Computed volume per atom and Fermi velocity, crystals that contain selenium

For 7 crystals that contain selenium I calculated the volume per atom and Fermi velocity with rSCAN, using GPAW 26.7.0. The results are in the table.

```json
[
  {"crystal": "CuSe", "structure": "rock salt", "volume per atom (Å³)": 16.67, "mean Fermi velocity (×10⁵ m/s)": 8.324},
  {"crystal": "Ni2SeS", "structure": "P3m1", "volume per atom (Å³)": 16.98, "mean Fermi velocity (×10⁵ m/s)": 3.979},
  {"crystal": "ZnSe", "structure": "rock salt", "volume per atom (Å³)": 18.73, "mean Fermi velocity (×10⁵ m/s)": 4.577},
  {"crystal": "CdSe", "structure": "rock salt", "volume per atom (Å³)": 22.90, "mean Fermi velocity (×10⁵ m/s)": 3.205},
  {"crystal": "ZrSe2", "structure": "fluorite", "volume per atom (Å³)": 23.67, "mean Fermi velocity (×10⁵ m/s)": 3.251},
  {"crystal": "YSe", "structure": "rock salt", "volume per atom (Å³)": 23.79, "mean Fermi velocity (×10⁵ m/s)": 8.572},
  {"crystal": "TlSe", "structure": "P6_3/mmc", "volume per atom (Å³)": 33.12, "mean Fermi velocity (×10⁵ m/s)": 5.768}
]
```

The Fermi velocity ranges from 3.205 ×10⁵ m/s for CdSe to 8.572 ×10⁵ m/s for YSe. In this set, knowing the volume per atom of a crystal tells me little about its Fermi velocity.